Indium-doped crystals that contain carbon: substitution energy and distance to the site's neighbours

We calculated the substitution energy and distance to the site's neighbours of 11 indium-doped crystals that contain carbon with r2SCAN, using the unnamed code. The table collects the results.

```
crystal,crystal structure,defect,substitution energy (eV),mean distance to neighbours (Å)
SiC,P6_3mc,"In-doped, cell of 32 atoms",4.503,2.119
Si7SnC8,F-43m,"In-doped, cell of 32 atoms",3.574,2.173
VSiC2,P3m1,"In-doped, cell of 32 atoms",2.991,2.146
Si2GeSnC2,P3m1,"In-doped, cell of 36 atoms",1.599,2.189
Si6GeC5,Pmm2,"In-doped, cell of 48 atoms",1.572,2.187
Si9GeC2,Cm,"In-doped, cell of 24 atoms",1.524,2.175
Si4GeSnC4,Cm,"In-doped, cell of 30 atoms",1.080,2.195
SiGe6C,P3m1,"In-doped, cell of 32 atoms",0.962,2.527
Y3SnC,Pm-3m,"In-doped, cell of 40 atoms",0.277,3.453
Si7C,Pmm2,"In-doped, cell of 32 atoms",0.249,2.541
Y3Ti3Al2C2,P4mm,"In-doped, cell of 30 atoms",-0.336,3.190
```

The substitution energy ranges from -0.336 eV for In-doped Y3Ti3Al2C2 up to 4.503 eV for In-doped SiC. Crystals with a larger distance to the site's neighbours mostly have a lower substitution energy. In-doped Si2GeSnC2 and In-doped Si9GeC2 go against this. In-doped Si2GeSnC2 has the larger distance to the site's neighbours, 2.189 Å to 2.175 Å, while its substitution energy of 1.599 eV is higher than the 1.524 eV of In-doped Si9GeC2. In-doped Si7SnC8 (distance to the site's neighbours 2.173 Å) and In-doped Si9GeC2 (distance to the site's neighbours 2.175 Å) are nearly level in distance to the site's neighbours. In substitution energy they differ clearly, 3.574 eV against 1.524 eV. The defects are neutral, and their energies are for atoms exchanged with the pure elements.